# Electron affinity and band gap computed for films that contain sulfur

This section treats 15 films that contain sulfur. The table gives their electron affinity and band gap, each computed with LDA in CP2K. We take the crystal structures from relaxations carried out beforehand with PBEsol.

| crystal | crystal structure | film | electron affinity (eV) | band gap (eV) |
|---|---|---|---|---|
| CdHg2S3(11-20) | P3m1 | 8.3 Å | 4.83 | 0.95 |
| In2CS(11-20) | R3m | 3.8 Å | 4.42 | 1.00 |
| In2S3(0001) | R-3c | 5.9 Å | 4.92 | 1.17 |
| Ag2S(100) | Cmcm | 9.3 Å | 4.55 | 1.29 |
| GaInS3(11-20) | R3c | 12.7 Å | 5.32 | 1.29 |
| CaZrS3(010) | Pnma | 7.4 Å | 4.39 | 1.31 |
| Pb5TeSeS3(11-20) | R3m | 4.3 Å | 3.60 | 1.45 |
| InAgS2(11-20) | P3m1 | 4.1 Å | 4.17 | 1.85 |
| ZrSO(001) | P2_13 | 8.5 Å | 3.24 | 1.91 |
| MgCdSeS(11-20) | R3m | 8.3 Å | 4.16 | 2.02 |
| NaBS2(010) | P2_1/c | 8.2 Å | 3.07 | 2.04 |
| Zn4SeS3(010) | Cm | 5.8 Å | 3.59 | 2.59 |
| CdSO4(100) | Pmn2_1 | 9.8 Å | 5.18 | 2.72 |
| ZnS(11-20) | R3m | 3.8 Å | 3.18 | 3.02 |
| PbSO3(001) | Pnma | 13.5 Å | 2.99 | 3.27 |

Crystals with a larger band gap mostly have a smaller electron affinity. CdSO4(100) and Pb5TeSeS3(11-20) depart from the trend. With a band gap of 2.72 eV, CdSO4(100) exceeds Pb5TeSeS3(11-20) (1.45 eV), yet the electron affinity of CdSO4(100), 5.18 eV, is larger than that of Pb5TeSeS3(11-20), 3.60 eV. For the electron affinity, GaInS3(11-20) marks the upper end of the table at 5.32 eV, and PbSO3(001) marks the lower end at 2.99 eV.